**Point defects in crystals that contain aluminium: change in volume per atom, density of states near the Fermi level and distance to the site's neighbours**

Calculated change in volume per atom, density of states near the Fermi level and distance to the site's neighbours (method r2SCAN+D3(BJ), code unnamed) are tabulated for 7 point defects in crystals that contain aluminium.

<table>
<tr><th>crystal</th><th>crystal structure</th><th>defect</th><th>change in volume (%)</th><th>DOS within 0.4 eV of the Fermi level (states/eV per atom)</th><th>mean distance to neighbours (Å)</th></tr>
<tr><td>ScAl2</td><td>cubic Laves</td><td>25% Hf</td><td>-1.42</td><td>0.42</td><td>3.125</td></tr>
<tr><td>ScAl3</td><td>Cu3Au type</td><td>12.5% Ti</td><td>-1.30</td><td>0.30</td><td>2.829</td></tr>
<tr><td>LaAl3Ag</td><td>I4mm</td><td>Si-doped, cell of 45 atoms</td><td>-0.53</td><td>0.27</td><td>2.604</td></tr>
<tr><td>AlMoB</td><td>Cmcm</td><td>5.56% W</td><td>-0.01</td><td>0.20</td><td>2.342</td></tr>
<tr><td>Al3Ru2</td><td>I4/mmm</td><td>Ga-doped, cell of 45 atoms</td><td>0.03</td><td>0.28</td><td>2.760</td></tr>
<tr><td>AlP</td><td>NiAs type</td><td>S-doped, cell of 48 atoms</td><td>0.09</td><td>0.08</td><td>2.561</td></tr>
<tr><td>TiNbAl6</td><td>C2/m</td><td>In-doped, cell of 24 atoms</td><td>1.70</td><td>0.30</td><td>2.859</td></tr>
</table>

Where the density of states near the Fermi level is higher, the distance to the site's neighbours is usually larger too. Compare AlMoB with 5.56% W and S-doped AlP: density of states near the Fermi level 0.20 states/eV per atom and 0.08 states/eV per atom, distance to the site's neighbours 2.342 Å and 2.561 Å. Despite the higher density of states near the Fermi level, AlMoB with 5.56% W has the smaller distance to the site's neighbours. In the table, S-doped AlP has the lowest density of states near the Fermi level, 0.08 states/eV per atom, and ScAl2 with 25% Hf the highest, 0.42 states/eV per atom.